Defect formation energy and maximum gap near the Fermi level across phosphorus vacancies

Let's start with the table. It has 16 phosphorus vacancies, and the defect formation energy and maximum gap near the Fermi level for each come from calculations with PBEsol in GPAW.

\begin{tabular}{lrrrr}
\hline
crystal & crystal structure & defect & defect formation energy (eV) & max. gap near the Fermi level (eV) \\
\hline
FePO3 & R3m & P vacancy, cell of 39 atoms & 4.10 & 0.40 \\
Ga2AsP & R3m & P vacancy, cell of 27 atoms & 3.44 & 0.66 \\
Al2AsP & P3m1 & P vacancy, cell of 35 atoms & 3.89 & 0.59 \\
Al4AsP3 & R3m & P vacancy (site 2 of 6), cell of 47 atoms & 3.99 & 0.52 \\
MnP2O6 & P-31m & P vacancy, cell of 26 atoms & 7.74 & 0.49 \\
BP & zinc blende & P vacancy, cell of 53 atoms & 5.65 & 0.70 \\
Al6AsP5 & Pm & P vacancy (site 3 of 5), cell of 23 atoms & 3.88 & 0.41 \\
Al3InP4 & P-43m & P vacancy, cell of 31 atoms & 3.65 & 1.13 \\
Sr3P4 & Fdd2 & P vacancy (8-fold site), cell of 27 atoms & 1.79 & 0.58 \\
AlP & I-4m2 & P vacancy, −2\% biaxial strain in the (001) plane, cell of 31 atoms & 2.56 & 0.35 \\
InP & zinc blende & P vacancy, cell of 31 atoms & 2.27 & 0.75 \\
AlInP2 & R3m & P vacancy (next to 1 Al and 3 In), cell of 27 atoms & 2.51 & 1.35 \\
AlGa2P3 & P3m1 & P vacancy (site 4 of 6), cell of 35 atoms & 3.33 & 0.53 \\
B2PN & P3m1 & P vacancy, cell of 35 atoms & 2.44 & 0.47 \\
Al2InP3 & Imm2 & P vacancy (next to 3 Al and 1 In), cell of 29 atoms & 3.76 & 0.79 \\
AlIn3P4 & P-43m & P vacancy, cell of 31 atoms & 2.94 & 1.02 \\
\hline
\end{tabular}

For defect formation energy and maximum gap near the Fermi level, there's no clear pattern across the table.

All defects here carry no charge. Their energies assume that atoms are exchanged with the pure elements.